# Density of states near the Fermi level, defect formation energy, outward shift of the neighbours and maximum shift of a host atom of point defects in crystals that contain copper

For 12 point defects in crystals that contain copper, the table gives density of states near the Fermi level, defect formation energy, outward shift of the neighbours and maximum shift of a host atom. The values come from r2SCAN calculations run in VASP.

```
crystal	crystal structure	defect	DOS within 0.4 eV of the Fermi level (states/eV per atom)	defect formation energy (eV)	mean outward shift of neighbours (Å)	max. shift of a host atom (Å)
CuAsS	Pnma	S vacancy, cell of 23 atoms	0.073	1.998	0.258	0.5
CaCuP	P6_3/mmc	Cu-on-P antisite, cell of 24 atoms	0.216	3.530	0.100	0.1
Al2Cu	I4/mcm	Al-on-Cu antisite, cell of 24 atoms	0.297	0.451	0.063	0.1
SrCuSb	P6_3/mmc	Sb vacancy, cell of 23 atoms	0.242	3.959	0.060	0.1
Cu3Ag	Cu3Au type	Ag-on-Cu antisite, cell of 32 atoms	0.291	0.360	0.054	0.1
Ca2Cu6P5	I4/mmm	P vacancy (site 1 of 3), cell of 25 atoms	0.216	1.712	0.048	0.2
Al5CuWMo	P4/mmm	Al-on-W antisite, cell of 32 atoms	0.272	1.706	0.008	0.1
YCuAs2	P4/nmm	Y vacancy, cell of 31 atoms	0.333	5.088	-0.028	0.2
MgAl2Cu	Cmcm	Al vacancy, cell of 31 atoms	0.288	1.745	-0.028	0.2
Al7Cu	C2/m	Cu-on-Al antisite (site 2 of 4), cell of 32 atoms	0.356	0.064	-0.033	0.1
Cu7Ir	P4/mmm	Ir vacancy, cell of 31 atoms	0.472	1.182	-0.042	0.0
Al3Cu3Ir2	P3m1	Ir vacancy (next to 4 Al and 7 Cu), cell of 31 atoms	0.369	1.634	-0.090	0.3
```

Crystals with a larger outward shift of the neighbours mostly have a lower density of states near the Fermi level. Compare the Al-on-Cu antisite in Al2Cu with the P vacancy in Ca2Cu6P5. The Al-on-Cu antisite in Al2Cu has the larger outward shift of the neighbours, 0.063 Å against 0.048 Å, and still its density of states near the Fermi level of 0.297 states/eV per atom is higher than the 0.216 states/eV per atom of the P vacancy in Ca2Cu6P5. The density of states near the Fermi level is highest for the Ir vacancy in Cu7Ir and lowest for the S vacancy in CuAsS, at 0.472 states/eV per atom and 0.073 states/eV per atom respectively. These are neutral defects, and their energies take the pure elements as the source and sink of atoms.